Calculated with HSE12s in the unnamed plane-wave code: minimum direct gaps for 11 crystals of three elements. Before these runs, each structure was relaxed with HSE06. Mean atomic mass is not a calculated result. It follows from the formula.

| crystal | mean atomic mass (u) | minimum direct gap (eV) |
|---|---|---|
| HC2N3 (Cmc2_1) | 11 | 6.8 |
| MgZrO3 (R-3) | 33 | 6.6 |
| LaNbO4 (I4_1/a) | 49 | 6.2 |
| ZrCdO3 (R-3) | 50 | 5.3 |
| Ca2SnO4 (Pbam) | 38 | 4.9 |
| ZnGeO3 (Pnma) | 37 | 4.5 |
| CaCu2S2 (P-3m1) | 46 | 2.6 |
| CaCu2Te2 (P-3m1) | 84 | 2.4 |
| CaCu2Se2 (P-3m1) | 65 | 2.1 |
| Ag2SiTe3 (Cmc2_1) | 104 | 1.4 |
| HgZnTe2 (I-42d) | 130 | 1.1 |

Crystals with a larger minimum direct gap mostly have a lower mean atomic mass, with some exceptions. One exception: the minimum direct gap of LaNbO4 is larger than that of ZnGeO3, 6.2 eV against 4.5 eV, yet its mean atomic mass, 49 u, is higher than 37 u.